For 7 gallium-doped crystals that contain carbon we calculated the substitution energy, change in volume per atom and distance to the site's neighbours with SevenNet-0 in SevenNet 0.13.0, and the results are gathered in the table below.

```
crystal    crystal structure                                                               defect  substitution energy (eV)  change in volume (%)  mean distance to neighbours (Å)
Si2PbC3                 Imm2                                           Ga-doped, cell of 30 atoms                      1.85                  1.37                           2.0501
Si4SnC5                 P3m1                                           Ga-doped, cell of 40 atoms                      1.38                  0.70                           2.0328
Si3GeSnC3               P3m1                                           Ga-doped, cell of 32 atoms                      0.07                 -0.67                           2.4104
C                    diamond  Ga-doped, +0.5% biaxial strain in the (111) plane, cell of 32 atoms                      4.97                  1.81                           1.8780
SiGe4C                  P3m1                                           Ga-doped, cell of 24 atoms                      0.13                 -0.04                           2.4270
CaCdC2O6                 R-3                                           Ga-doped, cell of 40 atoms                      2.13                  3.41                           1.7697
SiC                     Pmm2  Ga-doped, +2.4% biaxial strain in the (010) plane, cell of 32 atoms                     -3.51                  1.48                           2.0619
```

On the whole, the distance to the site's neighbours runs against the substitution energy: where the substitution energy is higher, the distance to the site's neighbours tends to be smaller. One exception to this is Ga-doped SiGe4C, which has a higher substitution energy than Ga-doped SiC (0.13 eV against -3.51 eV), yet its distance to the site's neighbours of 2.4270 Å is larger than the 2.0619 Å of Ga-doped SiC. We consider only neutral defects, with energies taken for atoms exchanged with the pure elements.